## The density and mean nearest-neighbour distance of crystals that contain phosphorus

For each of 8 crystals that contain phosphorus, the table gives the density and mean nearest-neighbour distance, computed with PBEsol+D3 using the GPAW 26.7.0 code.

```
crystal            density (g/cm³)  mean nearest-neighbour distance (Å)
Al3AsP2 (Cm)                  2.87                                2.374
Al2GaP3 (P3m1)                2.96                                2.359
BP (wurtzite)                 3.03                                1.947
GaP (zinc blende)             4.12                                2.363
AlIn2AsP2 (Imm2)              4.54                                2.426
GaIn2P3 (I-4m2)               4.67                                2.453
Ga4As3P (Pm)                  5.04                                2.407
GaInAsP (P3m1)                5.07                                2.464
```

GaInAsP has the highest density in the table, 5.07 g/cm³, and Al3AsP2 the lowest density, 2.87 g/cm³. As a loose trend, the density is higher in those crystals whose mean nearest-neighbour distance is larger.

One pair that breaks the pattern is Al3AsP2 and BP. Although Al3AsP2 has a larger mean nearest-neighbour distance (2.374 Å, compared with 1.947 Å for BP), its density is lower (2.87 g/cm³, compared with 3.03 g/cm³). Although Al2GaP3 and GaP barely differ in mean nearest-neighbour distance (2.359 Å and 2.363 Å), their density is clearly different (2.96 g/cm³ and 4.12 g/cm³). Averaged over the 3 crystals that contain indium, the density is 4.76 g/cm³. For the others, it is 3.60 g/cm³.